Using FLEUR with PBEsol, I obtained band gap and effective hole mass for 8 single layers. These are listed in the table. The crystal structures were relaxed beforehand with r2SCAN.

```
crystal	band gap (eV)	hole mass (mₑ)
AlN	3.0	1.463
GaN	2.3	1.192
CdBr2	3.2	0.897
BN	4.6	0.630
ScGeBiS4	1.2	0.479
BaIn2Te4	0.6	0.345
Al2TeSe	1.6	0.238
ZrSeS	0.8	0.207
```

On the whole, a larger band gap goes with a larger effective hole mass in this table. An exception is BN: its band gap (4.6 eV) is larger than that of AlN (3.0 eV), yet its effective hole mass (0.630 mₑ) is smaller than that of AlN (1.463 mₑ).